### Computed effective hole mass and effective electron mass of crystals that contain oxygen

The table lists effective hole mass and effective electron mass for 19 crystals that contain oxygen, calculated at the r2SCAN level with VASP 6.6.1. All crystal structures are those relaxed with PBEsol before the present runs. Mean atomic masses are taken from the formulas, not from the calculations.

| crystal | structure | hole mass (mₑ) | electron mass (mₑ) | mean atomic mass (u) |
|---|---|---|---|---|
| Ca4SbPO | Amm2 | 0.4 | 0.276 | 47 |
| AlGaO3 | R-3c | 0.8 | 0.342 | 29 |
| Hf2SnO6 | P-3m1 | 1.0 | 0.626 | 64 |
| AlInCd3O6 | R3m | 1.0 | 0.149 | 52 |
| La2YAlO6 | Amm2 | 1.1 | 0.742 | 49 |
| ScInCd3O6 | R3m | 1.2 | 0.214 | 54 |
| Si3GeO8 | P2/m | 1.3 | 0.467 | 24 |
| Si3GeO8 | C2/m | 1.3 | 0.446 | 24 |
| Si3CO8 | Cmmm | 1.4 | 0.550 | 19 |
| Ni4SiGeO8 | F-43m | 1.5 | 1.029 | 33 |
| CuCrO2 | C2/m | 1.5 | 0.871 | 37 |
| GaInO3 | R3c | 1.5 | 0.210 | 47 |
| GaInO3 | P6_3/mmc | 1.6 | 0.220 | 47 |
| ZnSnO3 | R32 | 1.7 | 0.217 | 46 |
| ZrSiGeSnO8 | Pm | 1.7 | 0.398 | 37 |
| Li2TaNbO6 | P4/m | 1.8 | 0.468 | 38 |
| ZrSi2GeO8 | Cmm2 | 1.8 | 0.541 | 29 |
| ScAlGa2O6 | R3 | 2.1 | 0.391 | 31 |
| AlGaAg2O4 | Pc | 3.4 | 0.315 | 47 |

In this set, mean atomic masses and effective hole masses vary without any clear connection. Averaged over the 5 crystals that contain gallium, the effective hole mass is 1.9 mₑ, compared with 1.3 mₑ for the rest.